Band gap and formation energy of crystals of space group Pm that contain arsenic

For 12 crystals of space group Pm that contain arsenic, I ran r2SCAN calculations in GPAW 26.7.0 and collected the band gap and formation energy in the table below.

<table>
<tr><th>crystal</th><th>band gap (eV)</th><th>formation energy (eV/atom)</th></tr>
<tr><td>Al2AsP</td><td>1.707</td><td>-0.6900</td></tr>
<tr><td>B12BiSb2As3P6</td><td>0.704</td><td>-0.0515</td></tr>
<tr><td>AlIn2As3</td><td>0.754</td><td>-0.4623</td></tr>
<tr><td>Al5In3Sb3As2P3</td><td>0.528</td><td>-0.3990</td></tr>
<tr><td>Al3GaSbAs3</td><td>1.144</td><td>-0.4852</td></tr>
<tr><td>Cd2GeSnAsP3</td><td>0.000</td><td>-0.0906</td></tr>
<tr><td>Al4AsP3</td><td>2.106</td><td>-0.7147</td></tr>
<tr><td>In3B5As8</td><td>0.000</td><td>0.1737</td></tr>
<tr><td>Al2Ga3InAs6</td><td>1.067</td><td>-0.4898</td></tr>
<tr><td>Bi3As5Te6</td><td>0.000</td><td>-0.0224</td></tr>
<tr><td>Al2Ga2Sb3As</td><td>0.563</td><td>-0.3158</td></tr>
<tr><td>Ga2B2Sb3As</td><td>0.000</td><td>0.2460</td></tr>
</table>

Of all entries, Ga2B2Sb3As has the highest formation energy (0.2460 eV/atom), while the formation energy of Al4AsP3 is lowest (-0.7147 eV/atom). There is a tendency for the band gap to be smaller where the formation energy is higher. Compare B12BiSb2As3P6 with Al5In3Sb3As2P3: at -0.0515 eV/atom against -0.3990 eV/atom, the formation energy of B12BiSb2As3P6 is higher, while its band gap of 0.704 eV is larger than the 0.528 eV of Al5In3Sb3As2P3. Split the table into the 7 crystals that contain aluminium and the others: the mean formation energy is -0.5081 eV/atom for the first group and 0.0510 eV/atom for the second.

Calculations of this kind do not show whether all of these crystals can be made, and some of them exist only on paper.